Below are 8 crystals of three elements with their net spin moment per atom and band gap on the k-point mesh, as calculated using VASP 6.6.1 with r2SCAN. Prior to the calculations, each structure was relaxed with PBE+U. Gaps under 0.1 eV are given as zero. Unlike the other columns, the mean atomic mass is taken from the formula rather than calculated.

```
crystal	structure	net moment per atom (μB)	gap on the k-point mesh (eV)	mean atomic mass (u)
MnPtF4	I4/mcm	0.00	1.8	54.3
CrCu8O6	P6_3cm	0.13	0.0	43.8
Ca4Ni9O17	C2	0.47	0.0	32.0
Fe2SO4	P2_1/c	0.00	0.7	29.7
CaFeF4	I4/mcm	0.67	1.1	28.7
MgMnO2	I4_1/amd	0.00	2.0	27.8
Ca4V2O9	P6_3/m	0.00	2.6	27.1
Li2MnO3	C2/m	0.50	2.3	19.5
```

The 3 crystals that contain calcium have a mean net spin moment per atom of 0.38 μB. The others average 0.13 μB. No clear relation between net spin moment per atom and band gap on the k-point mesh shows up in this table.